Crystals of space group P3m1 that contain nitrogen: lattice parameters a

For 11 crystals of space group P3m1 that contain nitrogen, we calculated the lattice parameters a with AM05, running VASP. Here is what came out. The mean atomic mass is given by the formula of each crystal and is not an output of the calculations.

| crystal | mean atomic mass (u) | a (Å) |
|---|---|---|
| In2AsN | 79.6 | 3.871 |
| Ga2PN | 46.1 | 3.505 |
| NbVCN | 42.5 | 2.917 |
| GaAlN2 | 31.2 | 3.146 |
| YAlBN3 | 28.1 | 3.126 |
| ScAl2GaN4 | 28.1 | 3.215 |
| AlGaBN3 | 24.9 | 2.962 |
| YAl4BN6 | 24.3 | 3.120 |
| Al2GaB3N6 | 20.0 | 2.853 |
| B2PN | 16.7 | 2.873 |
| AlBN2 | 16.5 | 2.850 |

Where the lattice parameter a is larger, the mean atomic mass is usually higher too. YAlBN3 and NbVCN go against this. The lattice parameter a of YAlBN3 is larger (3.126 Å versus 2.917 Å), but its mean atomic mass, 28.1 u, is lower than the 42.5 u of NbVCN. Splitting the table, we find a mean lattice parameter a of 2.964 Å for the 6 crystals that contain boron and 3.331 Å for the others. None of the other crystals reaches the lattice parameter a of In2AsN, which is 3.871 Å, and none goes below that of AlBN2, which is 2.850 Å.